Electron affinity, minimum direct gap and ionisation energy of 6 sheets that contain selenium, from HSE03 calculations in VASP. Prior structure relaxation: rev-vdW-DF2.

| crystal | form | electron affinity (eV) | minimum direct gap (eV) | ionisation energy (eV) |
|---|---|---|---|---|
| Pb2TeSe | single layer | 3.4 | 1.2 | 4.6 |
| Sn2SeS | single layer | 3.3 | 1.5 | 4.6 |
| GeSe | 2 layers | 3.4 | 1.3 | 4.8 |
| ZrSn2Se6 | 2 layers | 5.6 | 1.2 | 6.3 |
| Ge2TeSe | single layer | 3.6 | 0.9 | 4.4 |
| Sn2TeSe | single layer | 3.5 | 0.6 | 4.1 |

Electron affinity ranges from 3.3 eV for Sn2SeS to 5.6 eV for ZrSn2Se6. Mostly, a crystal with a larger electron affinity has a smaller minimum direct gap. For ZrSn2Se6 the electron affinity is larger than for Sn2TeSe (5.6 eV, 3.5 eV), but the minimum direct gap is larger (1.2 eV, 0.6 eV).